Computed values of effective electron mass, density and lattice parameter a in crystals of space group P31m

The table lists effective electron mass, density and lattice parameter a for 9 crystals of space group P31m. All values were calculated with LDA in CP2K 2026.2.

| crystal | electron mass (mₑ) | density (g/cm³) | a (Å) |
|---|---|---|---|
| Al2GaB3N6 | 0.69 | 4.1 | 4.9015 |
| Si5GeC6 | 0.34 | 3.8 | 5.3168 |
| ScAl5N6 | 0.96 | 3.4 | 5.4694 |
| Sc5AlN6 | 0.40 | 3.8 | 6.2258 |
| Ge2SnPb3P6 | 0.30 | 5.5 | 6.6005 |
| Al4Te2SeS | 0.52 | 3.8 | 6.6320 |
| GeSn2Pb3P6 | 0.31 | 5.5 | 6.6994 |
| AlGa5As6 | 0.05 | 5.1 | 6.8641 |
| ScAl2Ga3As6 | 0.08 | 4.5 | 6.9848 |

- The lattice parameter a and the effective electron mass mostly move in opposite directions. Where the lattice parameter a is larger, the effective electron mass is usually smaller.
- Al4Te2SeS and Si5GeC6 are an example of an exception. Although the lattice parameter a of Al4Te2SeS is larger, at 6.6320 Å against 5.3168 Å, its effective electron mass is larger, at 0.52 mₑ against 0.34 mₑ.
- The effective electron mass is largest for ScAl5N6 (0.96 mₑ) and smallest for AlGa5As6 (0.05 mₑ).
- Consider the 3 crystals that contain nitrogen. Their effective electron mass averages 0.68 mₑ. The remaining crystals average 0.27 mₑ.

Some of the crystals listed exist only on paper. These calculations cannot show whether all of them can be made.